Crystals of space group P3m1: maximum zone-centre phonon frequency without LO shift, formation energy and minimum optical phonon frequency

This table collects calculated values for 11 crystals of space group P3m1. The properties shown are maximum zone-centre phonon frequency without LO shift, formation energy and minimum optical phonon frequency, and every value comes from PBE calculations in GPAW 26.7.0.

```
crystal    max. phonon at Γ, no LO shift (cm⁻¹)  formation energy (eV/atom)  min. optical phonon at Γ (cm⁻¹)
InBPN                                       906                     -0.1206                           130.38
AlBP2                                       685                     -0.2215                           129.28
AlBSbAs                                     575                      0.0406                            71.46
GaB2SbAs2                                   608                      0.1622                            67.64
CdZnS2                                      310                     -0.7109                            54.25
InAgAu3                                     144                     -0.0737                            48.27
Al3Sb2As                                    346                     -0.2485                            47.46
AlIn2As2P                                   350                     -0.3154                            45.71
Cd2AsI                                      199                     -0.3183                            31.20
HgCdTe2                                     132                     -0.3235                            23.35
La2YAlO6                                    716                     -3.0271                          -152.71
```

Comparing any two crystals in the table, the one with the higher minimum optical phonon frequency will usually have the higher formation energy too. This is a general pattern rather than a rule without exceptions. We can see an exception when we compare InBPN with GaB2SbAs2. InBPN has the higher minimum optical phonon frequency (130.38 cm⁻¹ against 67.64 cm⁻¹), and yet its formation energy of -0.1206 eV/atom is lower than the 0.1622 eV/atom of GaB2SbAs2. Likewise, CdZnS2 and AlIn2As2P do not fit the tendency. The minimum optical phonon frequency of CdZnS2 (54.25 cm⁻¹) is higher than that of AlIn2As2P (45.71 cm⁻¹), while the formation energy of CdZnS2 (-0.7109 eV/atom) is lower than the formation energy of AlIn2As2P (-0.3154 eV/atom). Among these crystals, the formation energy is highest for GaB2SbAs2, where it reaches 0.1622 eV/atom. It is lowest for La2YAlO6, at -3.0271 eV/atom.

Some frequencies in the table are listed as negative. This is the usual way to show an imaginary frequency, and it means the structure in this form is not stable.